## Calculated minimum direct gaps of crystals of three elements

For 15 crystals of three elements, the table gives minimum direct gaps as calculated with PBEsol+D3 in GPAW. All structures come from an earlier relaxation with r2SCAN, a different method. Mean atomic masses are taken from the formula and are not results of the calculations.

| crystal | structure | mean atomic mass (u) | minimum direct gap (eV) |
|---|---|---|---|
| AlGa4Sb5 | Imm2 | 91.5 | 0.236 |
| Cd4Te3Se | P-4m2 | 113.9 | 0.440 |
| CsAuBr3 | I4/mmm | 113.9 | 0.626 |
| CdSnO3 | R32 | 55.8 | 0.630 |
| Al6PN5 | Cm | 21.9 | 0.662 |
| CsAuCl3 | I4/mmm | 87.2 | 0.725 |
| Cs3AuGe4 | Pmmn | 110.8 | 0.999 |
| ZnSnO3 | R32 | 46.4 | 1.274 |
| LiBeSb | P6_3mc | 45.9 | 1.373 |
| MgZn2O3 | I-4m2 | 33.8 | 1.387 |
| K2SnCl6 | Fm-3m | 45.5 | 2.389 |
| GeSnO4 | P321 | 42.6 | 2.404 |
| SiGeO4 | Cmmm | 27.5 | 3.157 |
| Al2GaN3 | P-3m1 | 27.6 | 4.055 |
| Li2SiO3 | Cmc2_1 | 15.0 | 5.608 |

Of the crystals in the table, Li2SiO3 has the largest minimum direct gap, 5.608 eV, and AlGa4Sb5 the smallest minimum direct gap, 0.236 eV. Crystals with a higher mean atomic mass mostly have a smaller minimum direct gap, though not without exceptions. K2SnCl6 runs against this: its mean atomic mass is higher than that of Al6PN5 (45.5 u against 21.9 u), yet its minimum direct gap, 2.389 eV, is larger than the 0.662 eV of Al6PN5.